The distance to the site's neighbours and change in volume per atom shown for these 15 point defects in crystals that contain titanium come from PET-OMAD-S calculations run in UPET 0.3.1.

```
crystal      crystal structure                                             defect  mean distance to neighbours (Å)  change in volume (%)
Ti4WC5                    R-3m                                              20% N                             2.18                -0.679
TiNb3N4                   Imm2                          V-doped, cell of 32 atoms                             2.15                -0.559
Ti3Nb3Al2C4               P3m1                                            8.33% N                             2.16                -0.456
TiMo3C2N2                P-3m1                                            12.5% O                             2.18                -0.247
TiWCS                    P-6m2                         Mo-doped, cell of 32 atoms                             2.13                -0.075
Ti2CN                     R-3m                                            14.3% O                             2.18                 0.201
Hf3TiN4                 I4/mmm                          O-doped, cell of 32 atoms                             2.32                 0.303
TiTaNbC3                 P-3m1                                             25% Sc                             2.28                 0.726
Hf2Ti2NbC5                 R3m                                            6.67% B                             2.28                 0.752
TiTaMo4                   Amm2                         Hf-doped, cell of 36 atoms                             2.94                 0.773
ZrTiSi2                 P2_1/m                                           12.5% Al                             2.69                 1.565
Ti4Si3Ge                  Cmmm                                           12.5% Sc                             2.80                 1.924
Ti3AlC2               P6_3/mmc                                            8.33% P                             2.29                 2.405
BaTiO3                    Amm2  16.7% Cl, +0.5% biaxial strain in the (001) plane                             2.40                 5.167
Ti2N                    rutile                                             25% Hf                             2.19                 6.490
```

The largest change in volume per atom is found for Ti2N with 25% Hf and the smallest for Ti4WC5 with 20% N, with 6.490 % and -0.679 %. In most cases, a crystal with a larger distance to the site's neighbours also has a larger change in volume per atom.

Hf-doped TiTaMo4 runs against this: its distance to the site's neighbours is larger than that of Ti2N with 25% Hf (2.94 Å against 2.19 Å), yet its change in volume per atom is smaller (0.773 % against 6.490 %). For the 8 crystals that contain carbon, the mean change in volume per atom comes to 0.328 %. For the others it comes to 2.238 %.